# Computed ionisation energy, electron affinity, surface energy and mean nearest-neighbour distance of films with (001) faces

For 9 films with (001) faces, the ionisation energy, electron affinity, surface energy and mean nearest-neighbour distance were computed at the r2SCAN+rVV10 level with the unnamed code. The values are given in the table.

```
crystal       crystal structure    film  ionisation energy (eV)  electron affinity (eV)  surface energy (J/m²)  mean nearest-neighbour distance (Å)
TaInO4(001)                P2/c  10.4 Å                    7.05                    3.72                  1.746                                1.935
MgNb2S4(001)               Pnnm   6.7 Å                    4.21                    4.08                  1.742                                2.412
TiO2(001)              I4_1/amd   7.2 Å                    6.49                    4.57                  1.444                                1.928
ZnMoO4(001)                P2/c   7.3 Å                    7.91                    5.27                  1.262                                1.819
CdO(001)              rock salt  18.8 Å                    5.00                    4.81                  0.979                                2.341
NaMgF3(001)                Pnma   5.4 Å                    8.18                    1.68                  0.849                                1.985
BaMoO4(001)              I4_1/a  12.6 Å                    7.13                    2.76                  0.561                                1.926
MoPbO4(001)              I4_1/a  15.4 Å                    7.18                    4.38                  0.487                                1.899
PbS(001)              rock salt  18.1 Å                    4.59                    3.20                  0.341                                2.758
```

Among these crystals, the mean nearest-neighbour distance was largest for PbS(001), with 2.758 Å, and smallest for ZnMoO4(001), with 1.819 Å. The data showed a general tendency for the ionisation energy to be lower where the mean nearest-neighbour distance was larger. The tendency did not hold for NaMgF3(001) compared with BaMoO4(001): with a larger mean nearest-neighbour distance (1.985 Å against 1.926 Å), NaMgF3(001) had a higher ionisation energy, 8.18 eV against 7.13 eV.